## Ionisation energy, electron affinity and band gap computed for single layers that contain sulfur

We used GPAW with PBE0@PBE to calculate the ionisation energy, electron affinity and band gap of 10 single layers that contain sulfur, and the table summarizes what came out. The geometries used here come from earlier relaxations with r2SCAN.

```
crystal     ionisation energy (eV)  electron affinity (eV)  band gap (eV)
ZrHf3S8                        7.3                    4.43          2.885
InS                            7.2                    3.94          3.255
PtSnS4                         7.1                    4.33          2.780
GaS                            7.1                    3.14          3.947
ZrHf3SeS7                      7.1                    4.37          2.704
Sn3Se4S2                       7.0                    4.70          2.319
In2SeS                         6.9                    3.88          3.055
Al3Se2S                        6.7                    3.34          3.377
ZrHf3Se5S3                     6.6                    4.45          2.168
ZrHf3Se6S2                     6.6                    4.40          2.159
```

- On the whole, crystals with a larger electron affinity tend to have a smaller band gap, although the trend is not without exceptions.
- ZrHf3S8 and ZrHf3SeS7 run against this tendency. Although the electron affinity of ZrHf3S8 is larger, 4.43 eV as against 4.37 eV, its band gap (2.885 eV) is larger than that of ZrHf3SeS7 (2.704 eV).
- Averaged over the 4 crystals that contain zirconium, the band gap is 2.479 eV, whereas the remaining crystals average 3.122 eV.